### Calculated maximum atomic spin moment, degree of spin polarisation near the Fermi level and density of states near the Fermi level for crystals that contain tellurium

We ran r2SCAN calculations in VASP on 10 crystals that contain tellurium, and the table shows the resulting maximum atomic spin moment, degree of spin polarisation near the Fermi level and density of states near the Fermi level. Before these calculations, all structures were relaxed with PBE. The mean atomic mass is not a result of the calculations but follows directly from the chemical formula.

| crystal | mean atomic mass (u) | max. spin moment of an atom (μB) | degree of spin polarisation (%) | DOS within 0.2 eV of the Fermi level (states/eV per atom) |
|---|---|---|---|---|
| MnCdTe2 (P4/mmm) | 105.6 | 4.5 | 79.2 | 0.2 |
| MnCdTe2 (P-3m1) | 105.6 | 4.4 | 80.7 | 0.1 |
| FeNi2TeO6 (R3) | 39.7 | 4.0 | 76.4 | 0.1 |
| Fe3TeO6 (R3) | 39.1 | 3.9 | 11.0 | 0.5 |
| CrAuTe2 (P-3m1) | 126.0 | 3.6 | 35.0 | 0.3 |
| Cr2Te3 (R-3) | 97.4 | 3.4 | 74.7 | 0.2 |
| Fe2TeSe (P-6m2) | 79.6 | 2.8 | 40.4 | 0.9 |
| CrTeC (Pmn2_1) | 63.9 | 2.7 | 70.7 | 0.3 |
| Co2Te3 (R-3) | 100.1 | 1.7 | 3.6 | 0.3 |
| Ba2CoNiTe4 (P4mm) | 112.8 | 1.6 | 14.2 | 0.5 |

The maximum atomic spin moment ranges from 1.6 μB for Ba2CoNiTe4 up to 4.5 μB for MnCdTe2 (P4/mmm). Sorting the table by degree of spin polarisation near the Fermi level shows the maximum atomic spin moment mostly rising with it, so crystals with a higher degree of spin polarisation near the Fermi level usually have a larger maximum atomic spin moment. CrTeC and Fe3TeO6 break the pattern: CrTeC has the higher degree of spin polarisation near the Fermi level of the two (70.7 % versus 11.0 %), and still its maximum atomic spin moment (2.7 μB) is smaller than that of Fe3TeO6 (3.9 μB).